Calculations with VASP 6.6.1 at the PBE level yielded the ionisation energy, band gap and mean nearest-neighbour distance reported below for 7 films with (100) faces.

| crystal | crystal structure | film | ionisation energy (eV) | band gap (eV) | mean nearest-neighbour distance (Å) |
|---|---|---|---|---|---|
| Al4GaP5(100) | I-4 | 17.4 Å | 5.6 | 0.94 | 2.35 |
| BeO(100) | P4_2/mnm | 4.6 Å | 6.8 | 5.37 | 1.55 |
| GaInN2(100) | Pmn2_1 | 6.8 Å | 5.5 | 0.87 | 1.96 |
| CaCdF4(100) | Pmmn | 3.9 Å | 7.4 | 4.05 | 2.25 |
| Zn5TeSeS3(100) | Imm2 | 4.0 Å | 5.1 | 1.81 | 2.32 |
| MgZnF4(100) | Cmmm | 10.1 Å | 8.7 | 4.09 | 2.00 |
| NbVO4(100) | Imm2 | 4.0 Å | 4.2 | 0.26 | 1.84 |

A larger band gap is mostly found in crystals whose ionisation energy is also higher. For Al4GaP5(100) and Zn5TeSeS3(100) the tendency does not hold. With 5.6 eV, the ionisation energy of Al4GaP5(100) is higher than the 5.1 eV of Zn5TeSeS3(100), yet its band gap, 0.94 eV, is smaller than 1.81 eV. Of all entries, BeO(100) shows the largest band gap, 5.37 eV, and NbVO4(100) the smallest, 0.26 eV.